**Calculated volumes per atom of crystals that contain tellurium**

For a first look at crystals that contain tellurium, the table shows the volumes per atom of 15 of them, as calculated with r2SCAN in VASP. The mean atomic mass in the table is not a result of the calculations. It follows directly from the chemical formula.

| crystal | structure | mean atomic mass (u) | volume per atom (Å³) |
|---|---|---|---|
| AlCuTe2 | Pmn2_1 | 86.4 | 27.568 |
| Cd3HgTe4 | P-43m | 131.0 | 35.328 |
| Zn3Hg2Te5 | I-4m2 | 123.5 | 31.223 |
| TaRe3Te4S4 | R3m | 114.9 | 22.364 |
| ZnCd3Te4 | Pm-3m | 114.1 | 27.153 |
| Cd6TeSe2S3 | Cm | 88.0 | 28.087 |
| Ca5TeSe4 | I4/m | 64.4 | 27.535 |
| Zn2Cd2TeSe2S | P2 | 84.1 | 26.226 |
| Ag2HgSnTe2S2 | Fmm2 | 106.8 | 29.147 |
| Pb8Te6SeS | P-1 | 158.4 | 33.049 |
| Zn2TeS | P3m1 | 72.6 | 23.967 |
| Sb3Te4 | P6_3/m | 125.1 | 34.678 |
| Zn2Cd2TeSe3 | Cm | 90.0 | 27.119 |
| HgCdTe2 | Pmc2_1 | 142.1 | 35.447 |
| Zn3CdTe4 | P-43m | 102.4 | 30.147 |

The largest volume per atom belongs to HgCdTe2 (35.447 Å³), and the smallest to TaRe3Te4S4 (22.364 Å³). There is a tendency here: a larger volume per atom usually goes along with a higher mean atomic mass.

The trend is not followed by AlCuTe2 and TaRe3Te4S4. The volume per atom of AlCuTe2 is larger (27.568 Å³, against 22.364 Å³ for TaRe3Te4S4), while the mean atomic mass of AlCuTe2, at 86.4 u, is lower than the 114.9 u of TaRe3Te4S4. The volume per atom is almost equal for ZnCd3Te4 (27.153 Å³) and Ca5TeSe4 (27.535 Å³). Their mean atomic mass, however, differs clearly, with 114.1 u for ZnCd3Te4 and 64.4 u for Ca5TeSe4.